The following table holds the distance to the site's neighbours, change in volume per atom and gap between filled and empty levels of 8 tellurium-doped crystals that contain selenium. Each value was obtained from a PBEsol calculation in Quantum ESPRESSO.

<table>
<tr><th>crystal</th><th>crystal structure</th><th>defect</th><th>mean distance to neighbours (Å)</th><th>change in volume (%)</th><th>gap between filled and empty levels (eV)</th></tr>
<tr><td>Zn3HgSe2S2</td><td>Pmm2</td><td>Te-doped, cell of 32 atoms</td><td>2.590</td><td>2.5</td><td>0.586</td></tr>
<tr><td>RbKSe3</td><td>P1</td><td>Te-doped, cell of 30 atoms</td><td>2.633</td><td>1.6</td><td>0.615</td></tr>
<tr><td>Cd6SeS5</td><td>Cm</td><td>Te-doped, cell of 24 atoms</td><td>2.759</td><td>2.8</td><td>0.778</td></tr>
<tr><td>Cd3SeS2</td><td>P3m1</td><td>Te-doped, cell of 36 atoms</td><td>2.762</td><td>1.2</td><td>0.412</td></tr>
<tr><td>Cd2SeS</td><td>P3m1</td><td>Te-doped, cell of 36 atoms</td><td>2.763</td><td>1.2</td><td>0.327</td></tr>
<tr><td>CdHgSeS</td><td>P3m1</td><td>Te-doped, cell of 36 atoms</td><td>2.779</td><td>1.1</td><td>0.000</td></tr>
<tr><td>CdSe</td><td>zinc blende</td><td>Te-doped, cell of 32 atoms</td><td>2.783</td><td>1.3</td><td>0.426</td></tr>
<tr><td>CsMo3Se3</td><td>P6_3/m</td><td>Te-doped, cell of 28 atoms</td><td>2.831</td><td>1.5</td><td>0.000</td></tr>
</table>

Crystals with a larger change in volume per atom tend to have a larger gap between filled and empty levels as well. One exception is Te-doped CsMo3Se3. Its change in volume per atom of 1.5 % exceeds the 1.2 % of Te-doped Cd3SeS2, but its gap between filled and empty levels (0.000 eV) is smaller than that of Te-doped Cd3SeS2 (0.412 eV).